**A table of crystals of space group P-6m2 that contain carbon with their Poisson's ratio, c-axis Drude plasma energy, lattice parameter a and c-axis phonon-limited resistivity at 300 K**

The values in the table were not taken from experiment but calculated with r2SCAN in the unnamed code: they gave the Poisson's ratio, c-axis Drude plasma energy, lattice parameter a and c-axis phonon-limited resistivity at 300 K of 13 crystals of space group P-6m2 that contain carbon.

| crystal | Poisson's ratio | c-axis Drude plasma energy (eV) | a (Å) | c-axis phonon-limited resistivity at 300 K (μΩ cm) |
|---|---|---|---|---|
| W2SiC | 0.248 | 5.32 | 2.99 | 12 |
| Mo2GeC | 0.254 | 5.08 | 3.00 | 15 |
| ZrVC2 | 0.335 | 4.97 | 3.70 | 18 |
| Mo2SiC | 0.259 | 4.80 | 2.98 | 16 |
| ZrWC2 | 0.279 | 4.30 | 3.11 | 18 |
| W2MoC3 | 0.212 | 3.24 | 2.91 | 13 |
| TaMoC2 | 0.260 | 2.68 | 2.97 | 89 |
| Mo2AlC | 0.266 | 2.45 | 2.90 | 99 |
| Nb2SiC | 0.343 | 2.23 | 3.02 | 120 |
| NbW2C3 | 0.243 | 2.00 | 2.95 | 82 |
| TaW2C3 | 0.232 | 1.90 | 2.95 | 105 |
| Ta2NbCN2 | 0.230 | 1.73 | 2.98 | 98 |
| Nb2VCN2 | 0.244 | 1.58 | 2.92 | 94 |

In this set, the c-axis phonon-limited resistivity at 300 K ranged from 12 μΩ cm for W2SiC to 120 μΩ cm for Nb2SiC. When the crystals were compared by c-axis Drude plasma energy and by c-axis phonon-limited resistivity at 300 K, a higher c-axis Drude plasma energy was mostly matched by a lower c-axis phonon-limited resistivity at 300 K.

This did not hold for Nb2SiC and Nb2VCN2. Although the c-axis Drude plasma energy was higher for Nb2SiC (2.23 eV) than for Nb2VCN2 (1.58 eV), the c-axis phonon-limited resistivity at 300 K of Nb2SiC (120 μΩ cm) was higher than that of Nb2VCN2 (94 μΩ cm). We also recorded an exception for ZrVC2 against W2MoC3. With c-axis Drude plasma energy values of 4.97 eV and 3.24 eV, ZrVC2 was the one with the higher c-axis Drude plasma energy, but its c-axis phonon-limited resistivity at 300 K (18 μΩ cm) was higher than that of W2MoC3 (13 μΩ cm).